Listed here are 18 crystals of three elements with their longitudinal speed of sound, elastic constant C13 and minimum optical phonon frequency, all calculated at the PET-MAD-S 1.6 level using UPET 0.3.1.

```
crystal,structure,longitudinal speed of sound (km/s),C13 (GPa),min. optical phonon at Γ (cm⁻¹)
NbSi3C4,R3m,9.483,92.65,115.42
TaVAl6,P4/mmm,7.032,47.40,135.57
YInN2,P4/nmm,6.475,103.18,95.89
TiTa2Si2,P4/mbm,5.791,86.69,107.83
TiAl2Cu,P3m1,5.610,56.67,88.40
Si5GeSn2,P3m1,5.394,39.48,39.07
CuIr2W,P4/mmm,4.613,211.75,100.76
Ta2NbRu3,P4/mmm,4.432,164.18,52.87
SrInN,P4_2/mmc,4.401,36.97,-206.55
ThGeSe,I4/mmm,4.324,58.74,67.85
Al5GeSn2,P3m1,4.222,40.99,49.59
MgSn2P2,R-3m,4.139,25.20,68.31
RbLuF4,R-3m,4.100,34.38,65.01
Mg3Te2Se,P3m1,4.014,24.89,36.14
ZnSnSe2,R-3m,3.866,44.95,-62.32
PdSnH6,R-3,3.520,24.89,153.75
RbAgS,P4/nmm,3.129,21.43,57.40
TaNbTe8,P422,2.766,5.36,61.64
```

NbSi3C4 has the highest longitudinal speed of sound in the table (9.483 km/s), and TaNbTe8 the lowest longitudinal speed of sound (2.766 km/s). In most cases a crystal with a higher longitudinal speed of sound also has a higher elastic constant C13. One exception is TaVAl6, whose longitudinal speed of sound of 7.032 km/s is higher than the 4.432 km/s of Ta2NbRu3, whilst its elastic constant C13, 47.40 GPa, is lower than 164.18 GPa. Si5GeSn2 and ThGeSe are a further exception: Si5GeSn2 has the higher longitudinal speed of sound (5.394 km/s against 4.324 km/s), yet its elastic constant C13 is lower (39.48 GPa against 58.74 GPa). Ta2NbRu3 and SrInN have nearly the same longitudinal speed of sound (4.432 km/s and 4.401 km/s) but clearly different elastic constants C13 (164.18 GPa and 36.97 GPa).

The phonon frequencies below give imaginary modes as negative values. Such a mode means the structure cannot be stable in this form.